This table holds formation energy and band gap for 7 crystals of space group P-4m2 that contain oxygen. The values come from PBEsol calculations in SIESTA. The column for mean atomic mass is derived from the formula alone.

```
crystal         formation energy (eV/atom)  mean atomic mass (u)  band gap (eV)
NiAgO2                               -0.49                    50           0.00
Zr2Hf2Si3GeO16                       -3.10                    40           4.55
LaTaO4                               -3.09                    64           1.93
Na3Ag3I2O2                           -0.91                    68           0.49
NiAuO2                               -0.35                    72           0.00
Al2CO                                -1.29                    20           0.88
LiNiO2                               -1.11                    24           0.00
```

The band gap of Zr2Hf2Si3GeO16 is 4.55 eV, that of LaTaO4 1.93 eV, although their formation energy is nearly the same (-3.10 eV/atom against -3.09 eV/atom). As a rule, a higher formation energy goes with a smaller band gap in this table. Compare Na3Ag3I2O2 and LiNiO2: the formation energy is -0.91 eV/atom against -1.11 eV/atom, the band gap 0.49 eV against 0.00 eV, so Na3Ag3I2O2 combines a higher formation energy with a band gap that is larger. Mean band gap: 0.00 eV for the 3 crystals that contain nickel, 1.96 eV for the rest.